**Zirconium-doped crystals: density of states near the Fermi level, distance to the site's neighbours and substitution energy**

Listed here are 14 zirconium-doped crystals together with their density of states near the Fermi level, distance to the site's neighbours and substitution energy. The calculations used r2SCAN as implemented in the unnamed plane-wave code.

```json
[
  {"crystal": "Hf8C5", "crystal structure": "R-3m", "defect": "Zr-doped, cell of 26 atoms", "DOS within 0.4 eV of the Fermi level (states/eV per atom)": 0.38, "mean distance to neighbours (Å)": 2.2929, "substitution energy (eV)": 0.0},
  {"crystal": "TiTa3C3", "crystal structure": "R3m", "defect": "Zr-doped, cell of 28 atoms", "DOS within 0.4 eV of the Fermi level (states/eV per atom)": 0.37, "mean distance to neighbours (Å)": 2.3005, "substitution energy (eV)": -0.4},
  {"crystal": "NbB2", "crystal structure": "P6/mmm", "defect": "Zr-doped, cell of 24 atoms", "DOS within 0.4 eV of the Fermi level (states/eV per atom)": 0.31, "mean distance to neighbours (Å)": 2.4707, "substitution energy (eV)": -0.9},
  {"crystal": "Ti3Al8W", "crystal structure": "Amm2", "defect": "Zr-doped, cell of 36 atoms", "DOS within 0.4 eV of the Fermi level (states/eV per atom)": 0.46, "mean distance to neighbours (Å)": 2.8620, "substitution energy (eV)": -0.1},
  {"crystal": "Cu3BiSe4", "crystal structure": "I-42m", "defect": "Zr-doped, cell of 32 atoms", "DOS within 0.4 eV of the Fermi level (states/eV per atom)": 0.57, "mean distance to neighbours (Å)": 2.5727, "substitution energy (eV)": -3.0},
  {"crystal": "Ta2GaC", "crystal structure": "P6_3/mmc", "defect": "Zr-doped, cell of 32 atoms", "DOS within 0.4 eV of the Fermi level (states/eV per atom)": 0.34, "mean distance to neighbours (Å)": 2.2649, "substitution energy (eV)": -0.6},
  {"crystal": "WN", "crystal structure": "WC type", "defect": "Zr-doped, cell of 36 atoms", "DOS within 0.4 eV of the Fermi level (states/eV per atom)": 0.48, "mean distance to neighbours (Å)": 2.2415, "substitution energy (eV)": -3.7},
  {"crystal": "Hf2CN", "crystal structure": "P-3m1", "defect": "Zr-doped, cell of 36 atoms", "DOS within 0.4 eV of the Fermi level (states/eV per atom)": 0.27, "mean distance to neighbours (Å)": 2.3156, "substitution energy (eV)": 0.0},
  {"crystal": "HfTiSi4", "crystal structure": "Amm2", "defect": "Zr-doped, cell of 54 atoms", "DOS within 0.4 eV of the Fermi level (states/eV per atom)": 0.24, "mean distance to neighbours (Å)": 2.7852, "substitution energy (eV)": -0.3},
  {"crystal": "ScAl", "crystal structure": "CsCl type", "defect": "Zr-doped, cell of 32 atoms", "DOS within 0.4 eV of the Fermi level (states/eV per atom)": 0.47, "mean distance to neighbours (Å)": 2.9278, "substitution energy (eV)": 0.3},
  {"crystal": "TaWMo", "crystal structure": "I4mm", "defect": "Zr-doped, cell of 27 atoms", "DOS within 0.4 eV of the Fermi level (states/eV per atom)": 0.44, "mean distance to neighbours (Å)": 2.9930, "substitution energy (eV)": 0.6},
  {"crystal": "Hf2Ge", "crystal structure": "I4/mcm", "defect": "Zr-doped, cell of 24 atoms", "DOS within 0.4 eV of the Fermi level (states/eV per atom)": 0.39, "mean distance to neighbours (Å)": 3.2103, "substitution energy (eV)": -0.1},
  {"crystal": "Ru", "crystal structure": "hcp", "defect": "Zr-doped, cell of 36 atoms", "DOS within 0.4 eV of the Fermi level (states/eV per atom)": 0.81, "mean distance to neighbours (Å)": 2.7425, "substitution energy (eV)": -0.2},
  {"crystal": "HfMoC2", "crystal structure": "P-3m1", "defect": "Zr-doped, cell of 36 atoms", "DOS within 0.4 eV of the Fermi level (states/eV per atom)": 0.34, "mean distance to neighbours (Å)": 2.3470, "substitution energy (eV)": 0.2}
]
```

Of all entries, Zr-doped Ru has the highest density of states near the Fermi level (0.81 states/eV per atom) and Zr-doped HfTiSi4 the lowest (0.24 states/eV per atom). Sorting the table by density of states near the Fermi level leaves the distance to the site's neighbours without any clear pattern. Averaged over the 5 crystals that contain hafnium, the density of states near the Fermi level is 0.32 states/eV per atom. The remaining crystals average 0.47 states/eV per atom.

All defects are neutral. Their energies refer to atoms exchanged with the pure elements.